# Crystals that contain titanium compared by band gaps

This table gives the band gaps of 15 crystals that contain titanium. The figures were calculated, using PBE+U within VASP. Structural relaxation was carried out earlier with PBE and not repeated for these calculations. We include the mean atomic mass for comparison, but it is derived from the formula rather than from the calculations.

```json
[
  {"crystal": "SrTiAl2O6", "structure": "Imm2", "band gap (eV)": 2.69, "mean atomic mass (u)": 28.54},
  {"crystal": "TiGe2O6", "structure": "C2", "band gap (eV)": 4.06, "mean atomic mass (u)": 32.12},
  {"crystal": "Ti2AlAgO6", "structure": "P4/mmm", "band gap (eV)": 0.00, "mean atomic mass (u)": 32.66},
  {"crystal": "Ti2O", "structure": "CdI2 type", "band gap (eV)": 0.00, "mean atomic mass (u)": 37.24},
  {"crystal": "Ba2TiSi2O8", "structure": "P4bm", "band gap (eV)": 4.35, "mean atomic mass (u)": 38.98},
  {"crystal": "Sr2TiNbO6", "structure": "P4/mmm", "band gap (eV)": 0.00, "mean atomic mass (u)": 41.20},
  {"crystal": "Ba2SrTi3O9", "structure": "Cmmm", "band gap (eV)": 2.26, "mean atomic mass (u)": 43.32},
  {"crystal": "Ba2SrTi3O9", "structure": "P4mm", "band gap (eV)": 2.21, "mean atomic mass (u)": 43.32},
  {"crystal": "SrZrTiSnO6", "structure": "F-43m", "band gap (eV)": 2.61, "mean atomic mass (u)": 44.14},
  {"crystal": "SrTiNbSnO6", "structure": "F-43m", "band gap (eV)": 0.00, "mean atomic mass (u)": 44.31},
  {"crystal": "ZrHfTiO6", "structure": "Imm2", "band gap (eV)": 2.17, "mean atomic mass (u)": 45.95},
  {"crystal": "TiSnO2", "structure": "P-6", "band gap (eV)": 0.00, "mean atomic mass (u)": 49.64},
  {"crystal": "Ba2ZrTiO6", "structure": "P4/mmm", "band gap (eV)": 2.60, "mean atomic mass (u)": 50.97},
  {"crystal": "Ba3HfTi2O9", "structure": "P4mm", "band gap (eV)": 2.13, "mean atomic mass (u)": 55.35},
  {"crystal": "Ba2SrHf2TiO9", "structure": "Cmmm", "band gap (eV)": 2.87, "mean atomic mass (u)": 60.74}
]
```

Of the crystals in the table, 6 contain barium. Their band gap averages 2.74 eV, against 1.28 eV for the others. We find no clear pattern linking the mean atomic mass to the band gap in this set.